I calculated the change in volume per atom, substitution energy and distance to the site's neighbours of 15 gallium-doped crystals that contain nitrogen with r2SCAN, using VASP, and the values are collected below.

| crystal | crystal structure | defect | change in volume (%) | substitution energy (eV) | mean distance to neighbours (Å) |
|---|---|---|---|---|---|
| InAlN2 | P3m1 | Ga-doped, cell of 36 atoms | -1.88 | -1.5 | 1.947 |
| AlIn3PN3 | P3m1 | Ga-doped, cell of 32 atoms | -1.99 | -0.7 | 2.006 |
| YSc2InN4 | Pmmm | Ga-doped, cell of 32 atoms | -1.58 | -0.2 | 2.228 |
| Ge2SiN4 | I-42d | Ga-doped, cell of 28 atoms | 0.84 | 0.6 | 1.913 |
| Zn3Si2GeN6 | P31m | Ga-doped, cell of 36 atoms | 0.86 | 1.2 | 1.977 |
| Si3Ge3N8 | P3 | Ga-doped, cell of 28 atoms | 0.95 | 1.2 | 1.898 |
| Al6C3N2 | R-3m | Ga-doped, cell of 44 atoms | 0.25 | 1.3 | 1.934 |
| AlN | wurtzite | Ga-doped, cell of 48 atoms | 0.42 | 2.1 | 1.945 |
| Mg3MoN4 | Pmn2_1 | Ga-doped, cell of 32 atoms | -0.30 | 2.6 | 1.993 |
| Si3Sn3N8 | P-6 | Ga-doped, cell of 28 atoms | 2.46 | 3.2 | 1.922 |
| Si3N4 | I-43d | Ga-doped, cell of 28 atoms | 2.20 | 3.2 | 1.904 |
| TiN | rock salt | Ga-doped, cell of 32 atoms | 0.13 | 4.3 | 2.096 |
| B2PN | R3m | Ga-doped, cell of 52 atoms | 2.90 | 4.5 | 1.859 |
| CaCN2 | R-3m | Ga-doped, cell of 32 atoms | 2.89 | 4.5 | 1.715 |
| BN | zinc blende | Ga-doped, cell of 54 atoms | 3.17 | 4.9 | 1.786 |

The distance to the site's neighbours ranges from 1.715 Å for Ga-doped CaCN2 to 2.228 Å for Ga-doped YSc2InN4. As a tendency, the crystals whose distance to the site's neighbours is larger have a smaller change in volume per atom. One exception is Ga-doped Zn3Si2GeN6: its distance to the site's neighbours is larger than that of Ga-doped Al6C3N2 (1.977 Å against 1.934 Å), yet its change in volume per atom is larger (0.86 % against 0.25 %). With a distance to the site's neighbours of 1.934 Å for Ga-doped Al6C3N2 and 1.922 Å for Ga-doped Si3Sn3N8, the two are close, yet the change in volume per atom differs clearly: 0.25 % against 2.46 %.

Defect energies here are for neutral defects, with atoms exchanged with the pure elements.